Table of minimum direct gap and effective electron mass for crystals that contain aluminium

Calculations with WC in Quantum ESPRESSO gave the minimum direct gap and effective electron mass shown here for 12 crystals that contain aluminium. All structures had been relaxed with PBEsol before these calculations.

| crystal | structure | minimum direct gap (eV) | electron mass (mₑ) |
|---|---|---|---|
| AlInAs2 | R3m | 0.437 | 0.038 |
| AlGa2As2P | I-4m2 | 1.214 | 0.078 |
| Al5Sb3As2 | I-4m2 | 0.697 | 0.122 |
| Al3GaSb4 | I-42m | 0.927 | 0.141 |
| AlGa2InO6 | R3 | 2.815 | 0.248 |
| Sc5Al2N7 | C2/m | 1.231 | 0.279 |
| Al5GaN6 | P3m1 | 3.361 | 0.288 |
| ScAlO3 | P3m1 | 3.493 | 0.443 |
| LuYAl2O6 | P4/mmm | 3.575 | 0.449 |
| YAlO3 | R32 | 4.251 | 0.477 |
| Y3AlO6 | R3 | 4.662 | 0.528 |
| LaYAl2O6 | R32 | 4.604 | 1.282 |

Of all entries, Y3AlO6 has the largest minimum direct gap, 4.662 eV, and AlInAs2 the smallest minimum direct gap, 0.437 eV. A larger effective electron mass mostly goes with a larger minimum direct gap in this set. An exception is Al5Sb3As2: its effective electron mass is larger than that of AlGa2As2P (0.122 mₑ against 0.078 mₑ), but its minimum direct gap is smaller (0.697 eV against 1.214 eV).